# Crystals that contain carbon and their longitudinal speed of sound, transverse speed of sound, elastic constant C13 and maximum zone-centre phonon frequency without LO shift

All entries are calculated values: the longitudinal speed of sound, transverse speed of sound, elastic constant C13 and maximum zone-centre phonon frequency without LO shift of 9 crystals that contain carbon, computed with MACE-MPA-0 using MACE 0.3.16.

```
crystal    structure  longitudinal speed of sound (km/s)  transverse speed of sound (km/s)  C13 (GPa)  max. phonon at Γ, no LO shift (cm⁻¹)
GeSiC2          P3m1                                8.66                             5.254      60.42                                 762.2
B2SeC          I-42d                                8.98                             5.226     148.23                                 753.3
HfTaNb2C4     P4/mmm                                7.53                             4.399     154.27                                 601.9
HfTaNbC3        P3m1                                7.24                             4.238     209.62                                 637.4
HfCrC2          R-3m                                6.81                             3.929     192.93                                 656.6
ZrHf2CN2        I4mm                                6.68                             3.876     143.99                                 544.7
RuMoSiC         P3m1                                6.29                             3.199     146.64                                 421.5
WSiC2          P-4m2                                5.87                             2.869     156.92                                 698.1
Ge11C           P3m1                                4.74                             2.647      35.33                                 462.2
```

A higher maximum zone-centre phonon frequency without LO shift is, for most entries, accompanied by a higher transverse speed of sound. WSiC2 and HfTaNb2C4 run counter to this tendency. With 698.1 cm⁻¹, WSiC2 has a higher maximum zone-centre phonon frequency without LO shift than HfTaNb2C4 with 601.9 cm⁻¹, but a lower transverse speed of sound: 2.869 km/s compared with 4.399 km/s.